The table below lists the volume per atom and minimum direct gap of 7 crystals of space group C2/m that contain sulfur, all calculated with r2SCAN in VASP.

```
crystal      volume per atom (Å³)  minimum direct gap (eV)
Pb5Se3S2                     28.3                      0.7
Pb10SeS9                     26.9                      0.7
Pb2SeS                       28.0                      0.7
Ga2S3                        19.5                      1.1
Mg3Zn2Cd3S8                  18.3                      1.5
Mg3ZnS4                      17.2                      2.5
Mg5ZnS6                      17.3                      2.8
```

Pb5Se3S2 shows the largest volume per atom in this set, 28.3 Å³, and Mg3ZnS4 the smallest, 17.2 Å³. As a rule of thumb for this table, a larger volume per atom goes along with a smaller minimum direct gap, though not in every case. Mg5ZnS6 and Mg3ZnS4 break the pattern: Mg5ZnS6 has the larger volume per atom of the two (17.3 Å³ versus 17.2 Å³), and still its minimum direct gap (2.8 eV) is larger than that of Mg3ZnS4 (2.5 eV). Splitting the table helps here: the 3 crystals that contain lead reach a mean volume per atom of 27.7 Å³, and the remaining ones 18.1 Å³.